Calculated lattice parameter c, volume per atom and density of crystals of space group P4/mcc that contain oxygen

The table below lists the lattice parameter c, volume per atom and density of 6 crystals of space group P4/mcc that contain oxygen, as calculated with MACE-MPA-0 in MACE 0.3.16. Unlike the other columns, the mean atomic mass was not calculated but derived from the formula.

| crystal | c (Å) | volume per atom (Å³) | density (g/cm³) | mean atomic mass (u) |
|---|---|---|---|---|
| NbRuPb2O6 | 8.235 | 13.3 | 8.8 | 70 |
| Sr2HfRuO6 | 8.190 | 13.3 | 6.9 | 55 |
| Sr2HfSnO6 | 8.328 | 13.8 | 6.8 | 57 |
| Sr2NbRuO6 | 8.198 | 13.1 | 5.9 | 47 |
| Sr2ZrSnO6 | 8.400 | 14.1 | 5.7 | 48 |
| Sr2TiSnO6 | 8.143 | 12.9 | 5.6 | 44 |

In this set, the lattice parameter c is largest for Sr2ZrSnO6 and smallest for Sr2TiSnO6, with values of 8.400 Å and 8.143 Å. A larger volume per atom tends to go with a larger lattice parameter c in this table. Sr2HfRuO6 and Sr2NbRuO6 run against this tendency. Although Sr2HfRuO6 has the larger volume per atom (13.3 Å³, compared with 13.1 Å³ for Sr2NbRuO6), its lattice parameter c of 8.190 Å is smaller than the 8.198 Å of Sr2NbRuO6. Along Sr2TiSnO6 8.143 Å, Sr2ZrSnO6 8.400 Å, Sr2HfSnO6 8.328 Å, where only one element moves down its group, the lattice parameter c does not follow a single direction.